The table below lists the band gap and volume per atom of 10 crystals of space group Fm-3m, calculated with rSCAN in GPAW 26.7.0. The mean atomic mass in the table is not a calculated result. It follows directly from the formula.

```
crystal	mean atomic mass (u)	band gap (eV)	volume per atom (Å³)
TaW3	183.12	0.000	16.288
Ta3W	181.67	0.000	17.371
LaMg3	52.96	0.000	26.403
YMg3	40.46	0.000	24.416
AgPb3	182.37	0.000	27.734
Li3Sb	35.65	1.046	17.661
TiSnBr6	80.75	1.472	40.008
Li3As	23.94	1.566	14.403
TiSnCl6	47.41	1.666	33.754
TiSnF6	35.07	2.635	19.162
```

- In the series TiSnF6 2.635 eV, TiSnCl6 1.666 eV, TiSnBr6 1.472 eV, only one element changes, moving down its group, and the band gap goes down at every step.
- Crystals with a larger band gap mostly have a lower mean atomic mass.
- TiSnBr6 and YMg3 go against this: TiSnBr6 has a band gap of 1.472 eV and YMg3 one of 0.000 eV, but the mean atomic mass is 80.75 u for TiSnBr6 and 40.46 u for YMg3, so that of TiSnBr6 is higher.
- The same break in the trend shows up for TiSnCl6 and Li3Sb. Although TiSnCl6 has the larger band gap of the two (1.666 eV versus 1.046 eV), its mean atomic mass (47.41 u) is higher than that of Li3Sb (35.65 u).
- On average, the band gap comes to 1.924 eV for the 3 crystals that contain titanium and to 0.373 eV for the remaining ones.